Calculated with optB86b-vdW in VASP 6.6.1: mean nearest-neighbour distance and layer spacing for 7 sheets that contain tellurium.

| crystal | form | mean nearest-neighbour distance (Å) | layer spacing (Å) |
|---|---|---|---|
| WTe2 | 2 layers | 2.7340 | 7.06 |
| Sc2Te2Se | 2 layers | 2.8279 | 9.86 |
| HfTeSe | 2 layers | 2.7414 | 6.49 |
| SnTeS | parallel, Te over S | 2.7435 | 7.07 |
| InBiTeSe2 | 3 layers | 2.8936 | 9.66 |
| WTeS | 2 layers | 2.5330 | 6.61 |
| GeBi2Te4 | 2 layers | 3.0437 | 13.87 |

The largest layer spacing belongs to GeBi2Te4 (13.87 Å), the smallest layer spacing to HfTeSe (6.49 Å). Crystals with a larger mean nearest-neighbour distance mostly have a larger layer spacing, with some exceptions. Compare HfTeSe and WTe2. HfTeSe has a larger mean nearest-neighbour distance (2.7414 Å vs 2.7340 Å), but its layer spacing is smaller: 6.49 Å vs 7.06 Å.